### Refractive index and elastic constant C44 for a set of crystals that contain zirconium

Calculations with PBEsol, carried out in VASP, provide the refractive index and elastic constant C44 of the 7 crystals that contain zirconium listed in the table below.

```
crystal             long-wavelength refractive index  C44 (GPa)
Sr2ZrPbO6 (Fm-3m)                               2.19         56
Sr2ZrHfO6 (P4/mmm)                              2.13         79
Zr3N4 (I-43d)                                   2.72         40
Ba3ZrTi2O9 (P-3m1)                              2.45        108
ZrO2 (P4_2/nmc)                                 2.37         34
Ba2ZrTiO6 (P4/mmm)                              2.39        101
ZrSO (P2_13)                                    2.81         58
```

For the crystals considered here, the refractive index and the elastic constant C44 vary largely independently of each other.